Density and volume per atom of crystals of space group Cm

I calculated the density and volume per atom of 12 crystals of space group Cm with MACE-MPA-0, using MACE, and collected the results in the following table. The column with the mean atomic mass was added from the formulas and was not an output of the calculations.

| crystal | density (g/cm³) | mean atomic mass (u) | volume per atom (Å³) |
|---|---|---|---|
| Si5SnC6 | 4.0 | 27.60 | 11.47 |
| ScAl3N4 | 3.3 | 22.74 | 11.58 |
| Nb2O5 | 4.7 | 37.97 | 13.55 |
| AlGa3AsN3 | 5.3 | 44.14 | 13.89 |
| VW2Si3Ge3 | 9.4 | 80.09 | 14.16 |
| NaZrTiBiO6 | 4.6 | 46.71 | 16.98 |
| TaNbAs4 | 8.7 | 95.59 | 18.14 |
| Bi3SbAsClO4 | 7.8 | 92.31 | 19.58 |
| Si7Ge8C | 4.0 | 49.35 | 20.31 |
| InCoAgSe3 | 5.6 | 86.42 | 25.70 |
| Cs4Si2AsP3 | 3.7 | 75.57 | 33.60 |
| ZnCdHgTe3 | 6.1 | 126.86 | 34.35 |

- ZnCdHgTe3 had the largest volume per atom of all the crystals, 34.35 Å³, whereas the volume per atom of Si5SnC6 was the smallest, 11.47 Å³.
- Crystals with a higher mean atomic mass tended to have a larger volume per atom as well.
- The trend was broken by TaNbAs4 and Cs4Si2AsP3: although the mean atomic mass of TaNbAs4 (95.59 u) was higher than that of Cs4Si2AsP3 (75.57 u), its volume per atom (18.14 Å³) was smaller than that of Cs4Si2AsP3 (33.60 Å³).
- Another exception was VW2Si3Ge3 compared with Si7Ge8C. With 80.09 u, VW2Si3Ge3 had the higher mean atomic mass (against 49.35 u for Si7Ge8C), yet we obtained a smaller volume per atom for VW2Si3Ge3, 14.16 Å³ against 20.31 Å³.